The table below lists the substitution energy, change in volume per atom and distance to the site's neighbours of 13 gallium-doped crystals that contain aluminium, calculated with PET-MAD-S 1.6 in UPET.

| crystal | crystal structure | defect | substitution energy (eV) | change in volume (%) | mean distance to neighbours (Å) |
|---|---|---|---|---|---|
| NaAlO2 | R-3m | Ga-doped, cell of 64 atoms | 3.1 | 0.658 | 1.9913 |
| ScAlN2 | C2/m | Ga-doped, +1% biaxial strain in the (001) plane, cell of 32 atoms | 2.3 | 0.318 | 2.1717 |
| AlIn2As3 | I-4m2 | Ga-doped, cell of 30 atoms | 0.4 | 0.029 | 2.4955 |
| Al3Pt2 | P-3m1 | Ga-doped, cell of 45 atoms | 0.8 | 0.097 | 2.5951 |
| TiAlRu2 | Heusler | Ga-doped, cell of 32 atoms | 0.4 | 0.011 | 2.6122 |
| AlAs | NiAs type | Ga-doped, cell of 48 atoms | 0.7 | 0.260 | 2.6669 |
| Al2Cu | Immm | Ga-doped, cell of 27 atoms | 0.1 | 0.095 | 2.7374 |
| Al2CuRu | P4/mmm | Ga-doped, cell of 32 atoms | 0.7 | 0.088 | 2.7498 |
| Al10WMo | P312 | Ga-doped, cell of 36 atoms | 0.4 | 0.037 | 2.7746 |
| Ti2Al9W | P4/mmm | Ga-doped, cell of 24 atoms | 0.0 | -0.065 | 2.8047 |
| Al6Re | Cmcm | Ga-doped, cell of 28 atoms | 0.1 | -0.034 | 2.8155 |
| ZnAl2 | Immm | Ga-doped, cell of 27 atoms | 0.1 | 0.224 | 2.8290 |
| TiTaAl8 | P2/m | Ga-doped, cell of 40 atoms | 0.2 | 0.012 | 2.8522 |

As a rule, though not without exceptions, a higher substitution energy goes together with a smaller distance to the site's neighbours in this table. An exception is Ga-doped TiTaAl8: its substitution energy (0.2 eV) is higher than that of Ga-doped Ti2Al9W (0.0 eV), yet its distance to the site's neighbours (2.8522 Å) is larger than that of Ga-doped Ti2Al9W (2.8047 Å). The highest substitution energy in the table belongs to Ga-doped NaAlO2 (3.1 eV), and the lowest to Ga-doped Ti2Al9W (0.0 eV). Only neutral defects are considered here, and the energies assume exchange of atoms with the pure elements.